**Worked example on crystals that contain aluminium: formation energy, density of states near the Fermi level and density**

In the table, 13 crystals that contain aluminium appear with their formation energy, density of states near the Fermi level and density. Each value was calculated with LDA in SIESTA.

| crystal | formation energy (eV/atom) | DOS within 0.2 eV of the Fermi level (states/eV per atom) | density (g/cm³) |
|---|---|---|---|
| Al2CoIr (P4/mmm) | -0.860 | 0.35 | 10.51 |
| Hf3TiAlSi3 (Pm) | -0.773 | 0.41 | 8.87 |
| Al5Mo3 (P4/mmm) | -0.119 | 0.68 | 5.98 |
| AlIn3AsP3 (Pmmm) | -0.092 | 0.51 | 5.65 |
| Al4NiAgIr2 (Cmmm) | -0.646 | 0.33 | 10.29 |
| Ti2Al (P6_3/mmc) | -0.320 | 1.10 | 4.33 |
| Al4NiPtRu2 (R-3m) | -0.805 | 0.36 | 9.18 |
| Al3Cu3Ir2 (P3m1) | -0.338 | 0.33 | 9.84 |
| Al2BiSb (P4mm) | 0.062 | 0.19 | 6.05 |
| Al2CuGeSe5 (P3m1) | -0.530 | 0.39 | 5.52 |
| Cr2Al (I4/mmm) | -0.113 | 0.83 | 6.08 |
| Al3NiIrRu (P4mm) | -0.838 | 0.27 | 9.60 |
| Ti3AlC (Pm-3m) | -0.668 | 0.56 | 4.35 |

Reading down the column, we found the highest density of states near the Fermi level for Ti2Al (1.10 states/eV per atom) and the lowest density of states near the Fermi level for Al2BiSb (0.19 states/eV per atom). As a rule, though not without exceptions, the crystals with the higher density were those with the lower density of states near the Fermi level. One exception was Al2CoIr. Its density of 10.51 g/cm³ was higher than the 6.05 g/cm³ of Al2BiSb, but its density of states near the Fermi level of 0.35 states/eV per atom was higher than the 0.19 states/eV per atom of Al2BiSb. For Ti2Al and Ti3AlC, the density hardly differed (4.33 g/cm³ against 4.35 g/cm³), yet the density of states near the Fermi level was 1.10 states/eV per atom for the first and 0.56 states/eV per atom for the second. We split the table into the 3 crystals that contain titanium and the others. The mean density of states near the Fermi level was 0.69 states/eV per atom for the first group and 0.42 states/eV per atom for the second.